**Calculated substitution energy, distance to the site's neighbours and change in volume per atom for silver-doped crystals that contain aluminium**

For 9 silver-doped crystals that contain aluminium, the table gives the substitution energy, distance to the site's neighbours and change in volume per atom as calculated with PBEsol in VASP 6.6.1.

```
crystal    crystal structure                                                               defect  substitution energy (eV)  mean distance to neighbours (Å)  change in volume (%)
Al5Cd2                I4/mmm                                           Ag-doped, cell of 35 atoms                     -0.33                             2.93                 -0.99
Mg4AlSb                 R-3m                                           Ag-doped, cell of 24 atoms                      0.01                             3.10                 -0.96
Mg2Al5                I4/mmm                                           Ag-doped, cell of 35 atoms                     -0.17                             2.92                 -0.91
Al2CdSe4            I4_1/amd                                           Ag-doped, cell of 28 atoms                      1.41                             2.56                 -0.87
ZnAl                 WC type                                           Ag-doped, cell of 36 atoms                     -0.04                             2.81                 -0.12
Al2Ru                 I4/mmm  Ag-doped, −0.5% biaxial strain in the (001) plane, cell of 27 atoms                      2.47                             2.81                  0.63
AlCuO2              P6_3/mmc                                           Ag-doped, cell of 32 atoms                      0.56                             2.00                  1.27
ScZnAlO4                 R3m                                           Ag-doped, cell of 28 atoms                      4.06                             2.17                  1.97
Al3NiPtRh               Amm2                                           Ag-doped, cell of 24 atoms                      1.22                             2.67                  2.40
```

At the top of the range of substitution energy is Ag-doped ScZnAlO4 with 4.06 eV. At the bottom is Ag-doped Al5Cd2 with -0.33 eV. A higher substitution energy mostly goes with a larger change in volume per atom in this table. The tendency does not hold for Ag-doped Al2CdSe4 and Ag-doped AlCuO2: Ag-doped Al2CdSe4 has the higher substitution energy, 1.41 eV against 0.56 eV, but a smaller change in volume per atom, -0.87 % against 1.27 %. Another case to look at is Ag-doped Al2Ru compared with Ag-doped Al3NiPtRh. Although Ag-doped Al2Ru has the higher substitution energy of the two, at 2.47 eV against 1.22 eV, its change in volume per atom is smaller: 0.63 % for Ag-doped Al2Ru, 2.40 % for Ag-doped Al3NiPtRh. All defects here are neutral. Their energies refer to atoms exchanged with the pure elements.